The table lists the lattice parameter a and lattice parameter b of 7 crystals of space group Pbam that contain rhodium, which we calculate with PBE in VASP.

| crystal | a (Å) | b (Å) |
|---|---|---|
| Ti3Co2Rh3 | 5.311 | 10.257 |
| Al2Ni2Rh3P | 5.345 | 9.965 |
| Ti3Rh5 | 5.408 | 10.500 |
| Mn2Ga2Rh3As | 5.432 | 10.189 |
| Co2Cu2RhB2 | 6.137 | 8.634 |
| Co2Ni2RhC2 | 6.849 | 7.104 |
| Ni2Au2RhB2 | 7.142 | 8.453 |

Of all entries, Ni2Au2RhB2 has the largest lattice parameter a, at 7.142 Å, and Ti3Co2Rh3 has the smallest, at 5.311 Å. Crystals with a larger lattice parameter b mostly have a smaller lattice parameter a. Ti3Rh5 and Ti3Co2Rh3 run against this tendency: Ti3Rh5 has the larger lattice parameter b of the two (10.500 Å against 10.257 Å), yet its lattice parameter a, 5.408 Å, is larger than that of Ti3Co2Rh3, 5.311 Å. Averaged over the 3 crystals that contain nickel, the lattice parameter a comes to 6.445 Å, against 5.572 Å for the rest.